### Calculated lattice parameter b, lattice parameter c and band gap of crystals of space group Fmmm that contain selenium

All values in the table were calculated with PBE in VASP and give the lattice parameter b, lattice parameter c and band gap of 8 crystals of space group Fmmm that contain selenium. Band gaps calculated with PBE are usually smaller than measured ones.

```
crystal        b (Å)    c (Å)  band gap (eV)
GaInTeSe     11.7701  12.0153          0.000
Cs2Ni3Se4    10.6736  15.3631          0.569
Cs2NiPd2Se4  10.8946  15.0772          0.761
Cs2Pd3Se4    11.2754  14.9286          1.035
CsGaTeSe     12.3162  13.2064          1.272
CsInTeSe     12.4686  13.3339          1.460
CsScTeSe     12.5643  13.2749          1.733
CsAlTeSe     12.4212  13.1613          2.154
```

In the table, the largest lattice parameter b belongs to CsScTeSe (12.5643 Å) and the smallest lattice parameter b to Cs2Ni3Se4 (10.6736 Å). The crystals with a larger lattice parameter b mostly also have a larger band gap. One exception is GaInTeSe, whose lattice parameter b (11.7701 Å) is larger than that of Cs2NiPd2Se4 (10.8946 Å) while its band gap (0.000 eV) is smaller than that of Cs2NiPd2Se4 (0.761 eV). The 5 crystals that contain tellurium have a mean lattice parameter b of 12.3081 Å, the others one of 10.9479 Å. In the series CsAlTeSe 12.4212 Å, CsGaTeSe 12.3162 Å, CsInTeSe 12.4686 Å, one element moves down its group, but the lattice parameter b does not change in one direction throughout.